### Minimum direct gaps for a set of crystals of space group P2

WC calculations in Quantum ESPRESSO give the minimum direct gaps of the 7 crystals of space group P2 listed here. Relaxation of the structures was done separately, with PBEsol. The mean atomic mass follows directly from each formula.

```
crystal    minimum direct gap (eV)  mean atomic mass (u)
SnSiO4                       2.172                    35
ZrHfTi2O8                    2.867                    41
MgZnW2O8                     3.184                    49
HfTi2SnO8                    3.194                    43
MgZnTe2O8                    1.372                    39
HfSiO4                       4.758                    45
MgZnMo2O8                    2.423                    34
```

Crystals with a higher mean atomic mass mostly have a larger minimum direct gap as well. Compare MgZnTe2O8 with MgZnMo2O8: mean atomic mass 39 u against 34 u, minimum direct gap 1.372 eV against 2.423 eV. The mean atomic mass of MgZnTe2O8 is higher, and still its minimum direct gap is smaller. Such calculations leave open whether all of these crystals can be made. Several exist only on paper.